# Calculated volume per atom, density and formation energy for crystals that contain silicon

Below are 7 crystals that contain silicon. Their volume per atom, density and formation energy come from calculations with PBEsol+SOC, run in VASP 6.6.1. Keep in mind that the mean atomic mass is fixed by the formula. It is not an outcome of the calculations.

```
crystal	structure	mean atomic mass (u)	volume per atom (Å³)	density (g/cm³)	formation energy (eV/atom)
RuSi	CsCl type	64.6	12.3	8.7	-0.714
SiGe	zinc blende	50.4	21.5	3.9	0.026
Si4Ge3Sn3	Imm2	68.6	25.0	4.6	0.108
YIr2Si2	I4/mmm	105.9	16.2	10.9	-1.113
SiGe3	P-4m2	61.5	22.3	4.6	0.016
YPd2Si2	I4/mmm	71.6	16.6	7.1	-1.014
SiGe3	P-3m1	61.5	22.2	4.6	0.020
```

Si4Ge3Sn3 has the highest formation energy in the table, 0.108 eV/atom. At the other end, YIr2Si2 has the lowest formation energy, -1.113 eV/atom. Sorting the rows by density reveals a pattern. Crystals whose density is higher tend to have a formation energy that is lower, though not in every case. The tendency does not hold everywhere. Take RuSi and YPd2Si2. The density of RuSi is 8.7 g/cm³ and that of YPd2Si2 is 7.1 g/cm³, so RuSi has the higher density. Even so, the formation energy of RuSi is higher than that of YPd2Si2, -0.714 eV/atom compared with -1.014 eV/atom.